This table lists the work function, surface energy and density of states near the Fermi level of 10 films that contain lanthanum, calculated with PBEsol in the unnamed plane-wave code.

```
crystal        crystal structure    film  work function (eV)  surface energy (J/m²)  DOS within 0.2 eV of the Fermi level (states/eV per atom)
La2Ni2Sn(100)             P4/mbm  11.2 Å                 2.5                  1.200                                                      0.646
LaRu2As2(100)             I4/mmm   8.4 Å                 4.1                  1.547                                                      0.710
Th3LaZn2(110)               Fmm2   9.7 Å                 3.4                  1.232                                                      1.213
LaSe(110)              rock salt  12.8 Å                 2.4                  0.998                                                      0.612
La2Co3(110)                 Cmce   6.4 Å                 3.1                  1.354                                                      1.100
LaPt2Si2(110)             P4/nmm   6.4 Å                 4.0                  1.460                                                      0.670
LaIrP(110)                I4_1md   4.4 Å                 2.9                  1.215                                                      0.570
LaRhSi(001)                P2_13   9.5 Å                 3.3                  1.470                                                      0.756
LaNi2P2(100)              I4/mmm   7.9 Å                 3.9                  1.459                                                      0.679
LaAg2(110)                  Imma   4.0 Å                 3.1                  1.127                                                      0.814
```

Crystals with a larger work function tend to have a higher surface energy as well, although the relation is not strict. One case that departs from this is LaNi2P2(100), whose work function of 3.9 eV exceeds the 3.3 eV of LaRhSi(001), while its surface energy of 1.459 J/m² is lower than the 1.470 J/m² of LaRhSi(001).